# Volume per atom, formation energy and density of crystals of space group Amm2 that contain chlorine

For 11 crystals of space group Amm2 that contain chlorine, we calculated the volume per atom, formation energy and density with PET-MAD-S 1.6 in UPET 0.3.1, and the results are gathered in the table below. The mean atomic mass is not a calculated result. It follows directly from the chemical formula.

```
crystal	mean atomic mass (u)	volume per atom (Å³)	formation energy (eV/atom)	density (g/cm³)
Li5PS4Cl2	22	18.5	-1.43	1.985
K5PS4Cl2	35	30.5	-1.51	1.931
CsK2NaCl4	47	32.9	-2.07	2.373
Cu2BrCl	61	17.8	-0.32	5.650
CsRbSr2Cl6	61	33.4	-2.64	3.012
Ag5PS4Cl2	64	21.6	-0.42	4.940
In5PS4Cl2	67	28.3	-0.57	3.927
Ag2BrCl	83	22.2	-0.56	6.203
Cs2Sn2Br3Cl3	85	36.8	-1.57	3.830
CsPbCl3	89	35.6	-1.80	4.165
Cs2Pb2Br3Cl3	103	37.8	-1.71	4.512
```

Crystals with a larger volume per atom mostly have a lower formation energy, although this is a tendency rather than a strict rule. An exception appears with Cs2Sn2Br3Cl3 and CsK2NaCl4. The formation energy of Cs2Sn2Br3Cl3 is higher (-1.57 eV/atom, against -2.07 eV/atom for CsK2NaCl4), even though Cs2Sn2Br3Cl3 has the larger volume per atom (36.8 Å³, against 32.9 Å³).

The volume per atom ranges from 17.8 Å³ for Cu2BrCl up to 37.8 Å³ for Cs2Pb2Br3Cl3. For the 5 crystals that contain caesium, the mean volume per atom comes to 35.3 Å³. The remaining crystals average 23.1 Å³.